For 18 crystals of three elements we have calculated the mean nearest-neighbour distance, elastic constant C12 and elastic constant C11 with PET-OMat-S, using UPET, and the results are collected in the following table. The mean atomic mass needs no calculation of this kind, since the formula determines it.

| crystal | mean nearest-neighbour distance (Å) | mean atomic mass (u) | C12 (GPa) | C11 (GPa) |
|---|---|---|---|---|
| TiNiSi4 (R-3m) | 2.384 | 36 | 94.86 | 188.5 |
| Ga2BP3 (I-4m2) | 2.212 | 41 | 35.58 | 190.7 |
| RbCuF3 (cubic perovskite) | 2.241 | 41 | 51.59 | 105.2 |
| TiTaAl10 (P312) | 2.802 | 42 | 62.20 | 160.1 |
| Ti6ZnNi (Pm-3) | 2.534 | 51 | 62.83 | 210.7 |
| Hf2VO6 (P-3m1) | 2.127 | 56 | 149.79 | 395.5 |
| Cu7SiGe (P3m1) | 2.473 | 61 | 106.68 | 211.5 |
| Si2Ge2Sn (R3m) | 2.467 | 64 | 32.36 | 117.5 |
| CoCu6Pt (P-6m2) | 2.560 | 79 | 133.18 | 227.1 |
| BaPtS3 (P6_3/mmc) | 2.598 | 86 | 31.35 | 78.8 |
| Ga2RhRu (P4/mmm) | 2.624 | 86 | 136.82 | 298.2 |
| ZnFeTe2 (P-3m1) | 2.652 | 94 | 46.32 | 110.5 |
| InAgSe2 (R-3m) | 2.837 | 95 | 43.94 | 97.3 |
| TiVHg (I4mm) | 2.782 | 100 | 57.16 | 195.1 |
| In3SbAs2 (P3m1) | 2.722 | 103 | 28.16 | 70.9 |
| MgIrSb2 (R3m) | 2.613 | 115 | 106.69 | 29.5 |
| SrHfSb2 (R-3m) | 3.040 | 127 | 27.55 | 84.1 |
| NaLaPt10 (P6/mmm) | 2.763 | 176 | 113.19 | 225.5 |

The elastic constant C11 spans a range from 29.5 GPa for MgIrSb2 up to 395.5 GPa for Hf2VO6. A higher elastic constant C12 mostly goes together with a higher elastic constant C11 in this table, although some crystals depart from this. Compare MgIrSb2 with Ga2BP3. The elastic constant C12 is 106.69 GPa for MgIrSb2 and 35.58 GPa for Ga2BP3, so that of MgIrSb2 is higher. Even so, the elastic constant C11 of MgIrSb2, 29.5 GPa, is lower than that of Ga2BP3, 190.7 GPa. For Cu7SiGe the elastic constant C12 is 106.68 GPa, for MgIrSb2 it is 106.69 GPa, hardly different. The elastic constant C11 of the two, 211.5 GPa and 29.5 GPa, differs clearly.